**Results for crystals with the rutile structure: density, transverse speed of sound and lattice parameter c**

Here we collect density, transverse speed of sound and lattice parameter c of 8 crystals with the rutile structure, each value calculated with PET-OMat-S using UPET 0.3.1.

| crystal | density (g/cm³) | transverse speed of sound (km/s) | c (Å) |
|---|---|---|---|
| MnF2 | 3.726 | 2.796 | 3.35 |
| FePb2 | 10.729 | 1.751 | 3.34 |
| CoF2 | 4.429 | 2.865 | 3.19 |
| NiF2 | 4.651 | 3.131 | 3.11 |
| MgH2 | 1.426 | 4.854 | 3.02 |
| TiO2 | 4.131 | 5.172 | 2.97 |
| NbO2 | 5.629 | 4.091 | 2.95 |
| SiO2 | 4.131 | 6.886 | 2.69 |

We see a general tendency for a larger lattice parameter c to go with a lower transverse speed of sound. Not every pair follows the pattern. For MnF2 and FePb2, the lattice parameters c are 3.35 Å and 3.34 Å, so MnF2 has the larger lattice parameter c, yet the transverse speeds of sound are 2.796 km/s and 1.751 km/s, and the transverse speed of sound of MnF2 is the higher one. Averaged over the 3 crystals that contain oxygen, the transverse speed of sound is 5.383 km/s, against 3.079 km/s for the rest.